**Numerical results for crystals that contain antimony: bulk modulus, maximum zone-centre phonon frequency without LO shift and formation energy**

For 6 crystals that contain antimony, the bulk modulus, maximum zone-centre phonon frequency without LO shift and formation energy were calculated with PBEsol, using GPAW 26.7.0, and are listed below. The mean atomic mass is taken from the formula, not calculated.

```
crystal            mean atomic mass (u)  bulk modulus (GPa)  max. phonon at Γ, no LO shift (cm⁻¹)  formation energy (eV/atom)
GaIn2Sb2As (Imm2)                   103               50.19                                   221                       -0.12
AlIn2Sb2P (Cm)                       89               54.46                                   406                       -0.15
AlSb (Pa-3)                          74               52.60                                   295                       -0.04
NaSb (P4/mmm)                        72               37.43                                   181                       -0.31
GaB2SbAs2 (I-4m2)                    60               99.35                                   618                        0.15
Na3Sb (P6_3/mmc)                     48               20.67                                   200                       -0.43
```

Across the table, the formation energy mostly increases with the bulk modulus. Compared with GaIn2Sb2As, AlIn2Sb2P has a higher bulk modulus (54.46 GPa against 50.19 GPa) but a formation energy that is lower (-0.15 eV/atom against -0.12 eV/atom). This pair runs against the tendency. The formation energy ranges from -0.43 eV/atom for Na3Sb to 0.15 eV/atom for GaB2SbAs2.